The table lists 10 point defects in crystals that contain iron together with their maximum atomic spin moment and density of states near the Fermi level, as calculated with rSCAN in VASP 6.6.1. All geometries come from an earlier relaxation with PBEsol.

\begin{tabular}{lrrrr}
\hline
crystal & crystal structure & defect & max. spin moment of an atom (μB) & DOS within 0.4 eV of the Fermi level (states/eV per atom) \\
\hline
AlFe2B2 & Cmmm & 25\% N & 1.71 & 0.50 \\
TiFe2Sn & Heusler & 25\% Co & 2.06 & 0.79 \\
FeCo2Ni & P4/mmm & 25\% Cu & 2.91 & 0.79 \\
FePt & P4/mmm & Pt vacancy, cell of 31 atoms & 3.27 & 0.68 \\
FeNi & WC type & Ni-on-Fe antisite, cell of 36 atoms & 2.79 & 0.77 \\
Fe2O3 & R-3c & Fe vacancy, cell of 39 atoms & 3.70 & 0.53 \\
Fe3Ni & Fm-3m & Fe vacancy (next to 4 Fe and 4 Ni), cell of 31 atoms & 2.96 & 0.63 \\
YFe3 & R-3m & 11.1\% Co & 2.55 & 0.68 \\
ZrFe2 & cubic Laves & Zr-on-Fe antisite, cell of 24 atoms & 2.19 & 0.65 \\
CaTaFe4 & F-43m & Hf-doped, cell of 24 atoms & 2.25 & 0.53 \\
\hline
\end{tabular}

We see no clear relation between the maximum atomic spin moment and the density of states near the Fermi level in this table. The 3 crystals that contain nickel have a mean density of states near the Fermi level of 0.73 states/eV per atom, compared with 0.62 states/eV per atom for the rest.